# Results for crystals that contain arsenic: minimum direct gaps

The following table holds minimum direct gaps of 11 crystals that contain arsenic, as computed with HSE06 in VASP 6.6.1. The structures come from an earlier relaxation with r2SCAN, a different method from the one used here. The mean atomic mass follows from the formula of each crystal and is no output of the calculations.

| crystal | mean atomic mass (u) | minimum direct gap (eV) |
|---|---|---|
| Tl3AsSe3 (R3m) | 132.1 | 1.303 |
| In6As5P (P3m1) | 91.2 | 0.561 |
| AlTlAsP (P3m1) | 84.3 | 0.396 |
| Al2Ga4Sb3As3 (P3m1) | 76.9 | 0.537 |
| Ga6SbAs5 (P3m1) | 76.2 | 0.513 |
| AlInAs2 (P-4m2) | 72.9 | 1.477 |
| AlIn3AsP3 (P3m1) | 67.4 | 1.412 |
| MgSiSbAs (I2_12_12_1) | 62.3 | 1.269 |
| Al2GaAs3 (P3m1) | 58.1 | 2.029 |
| AlAs (wurtzite) | 51.0 | 2.546 |
| NaAsCO (R3m) | 31.5 | 3.868 |

NaAsCO has the largest minimum direct gap in the table, at 3.868 eV, and AlTlAsP the smallest, at 0.396 eV. The table shows the mean atomic mass mostly running against the minimum direct gap: larger minimum direct gap, lower mean atomic mass. Tl3AsSe3 and Ga6SbAs5 do not fit the tendency. With the larger minimum direct gap (1.303 eV against 0.513 eV), Tl3AsSe3 still has the higher mean atomic mass (132.1 u against 76.2 u). One more counterexample comes from AlInAs2 and MgSiSbAs. For minimum direct gap, we get 1.477 eV for AlInAs2 and 1.269 eV for MgSiSbAs. For mean atomic mass, we get 72.9 u for AlInAs2 and 62.3 u for MgSiSbAs. So AlInAs2 has the larger minimum direct gap but the higher mean atomic mass. Mean minimum direct gap: 0.773 eV for the 3 crystals that contain antimony, 1.699 eV for all others. Some of these crystals exist only on paper, and calculations like these do not show which of them can be made.